# Mean nearest-neighbour distance and band gap of films that contain tellurium

Listed here are 11 films that contain tellurium together with their mean nearest-neighbour distance and band gap. The values were computed with LDA in CP2K 2026.2.

| crystal | crystal structure | film | mean nearest-neighbour distance (Å) | band gap (eV) |
|---|---|---|---|---|
| GeSb2Te4(10-11) | R-3m | 7.6 Å | 2.81 | 0.00 |
| Zn2TeSe(11-20) | P3m1 | 6.2 Å | 2.42 | 2.10 |
| Sn5Te2Se3(110) | – | 11 Å, Te at the surface | 2.91 | 0.00 |
| BiSbTe2S(010) | Pm | 14.7 Å | 2.73 | 0.38 |
| GeSnTe2(11-20) | – | 8 Å, Sn at the surface | 2.86 | 0.23 |
| Cd2TeSe(11-20) | R3m | 4.5 Å | 2.60 | 1.99 |
| ZnTe(110) | zinc blende | 4.3 Å | 2.54 | 2.39 |
| Ge3TeSeS(010) | Cm | 4.0 Å | 2.51 | 0.95 |
| GeTe(11-20) | – | 10 Å, Ge at the surface | 2.70 | 0.63 |
| GeSnTeSe(11-20) | R3m | 4.2 Å | 2.65 | 0.78 |
| Hg2TeS(11-20) | R3m | 4.4 Å | 2.53 | 1.38 |

With a mean nearest-neighbour distance of 2.54 Å, ZnTe(110) is close to Hg2TeS(11-20) (2.53 Å). The band gap of the two is nonetheless quite different, 2.39 eV for ZnTe(110) and 1.38 eV for Hg2TeS(11-20). A larger mean nearest-neighbour distance mostly goes together with a smaller band gap in this table. Compared with Ge3TeSeS(010), Cd2TeSe(11-20) has a larger mean nearest-neighbour distance, 2.60 Å against 2.51 Å. Its band gap, however, is larger: 1.99 eV against 0.95 eV. Averaged over the 3 crystals that contain tin, the band gap is 0.34 eV, against 1.23 eV for the remaining crystals.